**Point defects in crystals that contain phosphorus and their calculated outward shift of the neighbours, defect formation energy and maximum shift of a host atom**

Listed here are 8 point defects in crystals that contain phosphorus together with their outward shift of the neighbours, defect formation energy and maximum shift of a host atom, which were computed with PBEsol using VASP.

| crystal | crystal structure | defect | mean outward shift of neighbours (Å) | defect formation energy (eV) | max. shift of a host atom (Å) |
|---|---|---|---|---|---|
| GaInSbP | Pmm2 | In-on-P antisite, cell of 32 atoms | 0.18 | 1.44 | 0.31 |
| In3As2P | I-4m2 | In-on-P antisite, −1.5% biaxial strain in the (001) plane, cell of 30 atoms | 0.18 | 2.16 | 0.26 |
| GaIn3As3P | Pmm2 | In-on-Ga antisite, cell of 32 atoms | 0.14 | 0.23 | 0.14 |
| AlGa4InP6 | P3m1 | Al-on-P antisite (site 2 of 6), cell of 36 atoms | 0.07 | 2.57 | 0.24 |
| B3SbAsP | P3m1 | B vacancy (next to 1 As and 3 P), cell of 23 atoms | 0.04 | 2.03 | 0.10 |
| LuPO4 | I4_1/amd | P-on-Lu antisite, cell of 36 atoms | 0.01 | 8.88 | 0.28 |
| Ga2In5P7 | Imm2 | P vacancy (site 1 of 4), cell of 27 atoms | −0.17 | 2.54 | 0.50 |
| GaIn3P4 | P-43m | Ga vacancy, cell of 31 atoms | −0.20 | 4.45 | 0.20 |

In general, a larger outward shift of the neighbours goes along with a lower defect formation energy in this set. The In-on-P antisite in In3As2P and the In-on-Ga antisite in GaIn3As3P go against this: the In-on-P antisite in In3As2P has the larger outward shift of the neighbours of the two (0.18 Å against 0.14 Å), yet its defect formation energy is higher (2.16 eV against 0.23 eV).

Defect energies are for neutral defects, with the atoms added or removed exchanged with the pure elements.